The table lists 7 films with (001) faces. For each crystal it gives the mean nearest-neighbour distance and surface energy. All values were calculated with PET-OMat-S in UPET.

```
crystal,crystal structure,film,mean nearest-neighbour distance (Å),surface energy (J/m²)
WPbO4(001),I4_1/a,9.2 Å,1.9511,0.252
IrTe2(001),Pa-3,13.1 Å,2.6362,0.345
SrSi2(001),P4_332,6.5 Å,2.6457,0.715
CoCu2(001),I4/mmm,11.0 Å,2.4884,1.592
Ta3N5(001),Cmcm,20.7 Å,1.9823,1.640
HfC(001),rock salt,4.7 Å,2.2190,1.788
Hf2TiC3(001),Immm,4.8 Å,2.1789,3.388
```

SrSi2(001) has the largest mean nearest-neighbour distance in the table, at 2.6457 Å. WPbO4(001) has the smallest, at 1.9511 Å. There is no clear trend of the mean nearest-neighbour distance with the surface energy in this table.